**Elastic constant C12, formation energy, maximum zone-centre phonon frequency without LO shift and Young's modulus in a set of crystals that contain copper**

The table lists 9 crystals that contain copper. For each, it gives the elastic constant C12, formation energy, maximum zone-centre phonon frequency without LO shift and Young's modulus. All values were calculated with LDA in GPAW 26.7.0.

\begin{tabular}{lrrrr}
\hline
crystal & C12 (GPa) & formation energy (eV/atom) & max. phonon at Γ, no LO shift (cm⁻¹) & Young's modulus (GPa) \\
\hline
GaCu2BSe4 (I-4) & 72.7 & -0.2886 & 552.5 & 108 \\
Al2CuIr (P4/mmm) & 143.0 & -0.5609 & 406.5 & 223 \\
Al2CuRh (P4/mmm) & 139.6 & -0.6576 & 378.4 & 196 \\
Al2CoCu (P4/mmm) & 133.0 & -0.4610 & 374.2 & 212 \\
MgZnCu2 (Heusler) & 108.5 & -0.1076 & 305.7 & 109 \\
CuIr (P4/mmm) & 226.1 & 0.3057 & 259.5 & 233 \\
MgCuPdSn (F-43m) & 115.0 & -0.4061 & 249.4 & 88 \\
NiCu2Hg (P4/mmm) & 161.3 & 0.0610 & 232.3 & 165 \\
TaGaCu2 (Heusler) & 184.8 & 0.0730 & 193.9 & 86 \\
\hline
\end{tabular}

The top value of the maximum zone-centre phonon frequency without LO shift belongs to GaCu2BSe4: 552.5 cm⁻¹. The bottom value belongs to TaGaCu2: 193.9 cm⁻¹. There is an inverse trend here. Where the formation energy is higher, the maximum zone-centre phonon frequency without LO shift is mostly lower. GaCu2BSe4 and Al2CuRh break this trend. GaCu2BSe4 has the higher formation energy of the two, −0.2886 eV/atom against −0.6576 eV/atom. Yet its maximum zone-centre phonon frequency without LO shift is higher: 552.5 cm⁻¹ against 378.4 cm⁻¹.